**Tellurium vacancies compared by outward shift of the neighbours, maximum shift of a host atom and gap between filled and empty levels**

Computed with PBEsol (unnamed code): outward shift of the neighbours, maximum shift of a host atom and gap between filled and empty levels for 15 tellurium vacancies.

| crystal | crystal structure | defect | mean outward shift of neighbours (Å) | max. shift of a host atom (Å) | gap between filled and empty levels (eV) |
|---|---|---|---|---|---|
| Mo5Te2Se8 | – | Te vacancy (site 2 of 2), sheet, cell of 29 atoms | −0.015 | 0.166 | 0.803 |
| ScBiSb2Te6 | – | Te vacancy (site 2 of 6), sheet, cell of 19 atoms | −0.034 | 0.202 | 0.400 |
| Pb5Te4Se | I4/mmm | Te vacancy (site 1 of 2), cell of 29 atoms | −0.112 | 0.235 | 0.000 |
| Sb4Te3Se3 | C2/m | Te vacancy (6-fold site), cell of 29 atoms | −0.167 | 0.303 | 0.000 |
| Bi2Sb2Te5S | P1 | Te vacancy (site 5 of 5), cell of 29 atoms | −0.145 | 0.356 | 0.257 |
| GeSnBi4Te4Se4 | – | Te vacancy (site 4 of 4), sheet, cell of 27 atoms | −0.175 | 0.398 | 0.000 |
| Ge2BiSb3Te8 | P1 | Te vacancy (site 1 of 8), cell of 27 atoms | −0.046 | 0.596 | 0.000 |
| Cd4HgTe4Se | Imm2 | Te vacancy (next to 4 Cd), cell of 29 atoms | −0.372 | 0.815 | 0.752 |
| ZnCdTe2 | Cm | Te vacancy (site 4 of 4), cell of 31 atoms | −0.125 | 0.931 | 1.334 |
| Zn3Cd3Te4Se2 | P3m1 | Te vacancy (site 3 of 4), cell of 35 atoms | −0.101 | 0.959 | 0.213 |
| Zn3CdHg3Te7 | R3m | Te vacancy (site 2 of 7), cell of 41 atoms | −0.475 | 0.962 | 0.097 |
| Ge3SnTe2Se2 | P1 | Te vacancy (next to 5 Ge and 1 Sn), cell of 31 atoms | −0.239 | 1.028 | 0.000 |
| Cd3Hg3Te4Se2 | Cm | Te vacancy (next to 3 Cd and 1 Hg), cell of 23 atoms | −0.125 | 1.694 | 0.185 |
| Sc2GeTe3Se | Imm2 | Te vacancy (site 1 of 3), cell of 34 atoms | −0.599 | 2.025 | 0.348 |
| Zn2HgTe2Se | Cm | Te vacancy (next to 1 Hg and 3 Zn), +4.5% biaxial strain in the (10-10) plane, cell of 23 atoms | −0.564 | 3.628 | 0.454 |

Crystals with a larger maximum shift of a host atom mostly have a smaller outward shift of the neighbours. An exception: the Te vacancy in Zn3Cd3Te4Se2 has a larger maximum shift of a host atom than the Te vacancy in Sb4Te3Se3 (0.959 Å, 0.303 Å), and still its outward shift of the neighbours is larger (−0.101 Å, −0.167 Å). The Te vacancy in Mo5Te2Se8 tops the table in outward shift of the neighbours with −0.015 Å, while the Te vacancy in Sc2GeTe3Se sits at the bottom with −0.599 Å.